The calculations cover 8 crystals that contain gold. They were run with PBEsol in the unnamed plane-wave code. The table collects the resulting volume per atom and density.

\begin{tabular}{lrrr}
\hline
crystal & structure & volume per atom (Å³) & density (g/cm³) \\
\hline
Au2Pd & I4/mmm & 16.128 & 17.17 \\
CuAu2Pd3Sn2 & Pmm2 & 16.253 & 12.95 \\
ZnAu3 & Cmmm & 16.375 & 16.64 \\
In3Cu2Au2Sn & P3m1 & 20.019 & 10.20 \\
Au3Pd5Sn8 & Pm & 20.627 & 10.43 \\
AlAuSe2 & I-42d & 23.828 & 6.65 \\
AuSb4 & C2/c & 26.490 & 8.58 \\
Ga2InAuSb4 & Pmm2 & 29.898 & 6.51 \\
\hline
\end{tabular}

Look at the density and the volume per atom side by side. Where the density is higher, the volume per atom is mostly smaller. Compare ZnAu3 with CuAu2Pd3Sn2. The density of ZnAu3 is higher, 16.64 g/cm³ against 12.95 g/cm³. But the volume per atom of ZnAu3 is larger, 16.375 Å³ against 16.253 Å³. ZnAu3 has the larger volume per atom. Yet ZnAu3 is the denser of the two. The reason is atomic mass. Its mean atomic mass is 164 u, against 127 u for CuAu2Pd3Sn2. Density is mean atomic mass over volume per atom, so the heavier atoms decide. Consider the 3 crystals that contain palladium. Their volume per atom averages 17.669 Å³. For all other crystals, the average is 23.322 Å³. The volume per atom is largest for Ga2InAuSb4 (29.898 Å³). It is smallest for Au2Pd (16.128 Å³).